### Table: net spin moment per atom and surface energy of films that contain cobalt

Here we look at 10 films that contain cobalt. For each one the table gives net spin moment per atom and surface energy, calculated with LDA using SIESTA.

| crystal | crystal structure | film | net moment per atom (μB) | surface energy (J/m²) |
|---|---|---|---|---|
| Co3Se4(001) | C2/m | 5.3 Å | 0.1 | 1.061 |
| CoNi2Pd3(100) | C2/m | 6.4 Å | 0.7 | 2.086 |
| CdCoIrSi(110) | P4mm | 4.0 Å | 0.3 | 2.244 |
| CoNiPd2(110) | Pmmm | 8.5 Å | 0.8 | 2.244 |
| CoNi2(0001) | CdI2 type | 6.0 Å | 1.0 | 2.819 |
| FeCoNi(100) | C2/m | 5.9 Å | 1.4 | 2.858 |
| CoCu(11-20) | WC type | 7.4 Å | 0.8 | 2.899 |
| MnCoNi2(110) | Pmmm | 5.9 Å | 1.4 | 2.978 |
| CoNi(11-20) | WC type | 6.1 Å | 1.2 | 3.495 |
| Fe4Co(001) | I4/mmm | 7.0 Å | 2.5 | 3.640 |

Compare the columns for surface energy and net spin moment per atom. Where the surface energy is higher, the net spin moment per atom is mostly larger too. The tendency does not hold everywhere. Take CoCu(11-20) and CoNi2(0001). The surface energy of CoCu(11-20) is 2.899 J/m² and that of CoNi2(0001) is 2.819 J/m², so CoCu(11-20) has the higher surface energy. Even so, the net spin moment per atom of CoCu(11-20) is smaller than that of CoNi2(0001), 0.8 μB compared with 1.0 μB.